Comparing Fermi velocities across crystals that contain niobium

The Fermi velocities shown below were not measured but calculated, with PBEsol in FLEUR MaX-R8.1, for 12 crystals that contain niobium. Before these calculations, the crystal structures had already been relaxed with a different method, r2SCAN. We should keep in mind that the mean atomic mass is fixed by the formula and is therefore not a calculated result.

| crystal | structure | mean atomic mass (u) | mean Fermi velocity (×10⁵ m/s) |
|---|---|---|---|
| NbRhIr2 | P4/mmm | 145.06 | 6.02 |
| ZrNbIr2 | Amm2 | 142.14 | 3.78 |
| NbW | Cmme | 138.37 | 5.98 |
| Nb2PtRu | P4/mmm | 120.49 | 4.50 |
| NbAg | P4/mmm | 100.39 | 5.01 |
| NbSe | NiAs type | 85.94 | 4.81 |
| NbAlRhRu | P4mm | 80.97 | 4.08 |
| NbNi2Rh | P4/mmm | 78.30 | 2.38 |
| Nb3Si | Cu3Au type | 76.70 | 3.00 |
| NbSi | Cmmm | 60.50 | 7.31 |
| NbAl3 | I4/mmm | 43.46 | 2.95 |
| TiNbN2 | R-3m | 42.20 | 7.20 |

It is worth checking whether the mean atomic mass and the Fermi velocity are related, but in this table there is no clear connection between them. Of all the crystals listed, NbSi has the highest Fermi velocity (7.31 ×10⁵ m/s) and NbNi2Rh the lowest (2.38 ×10⁵ m/s).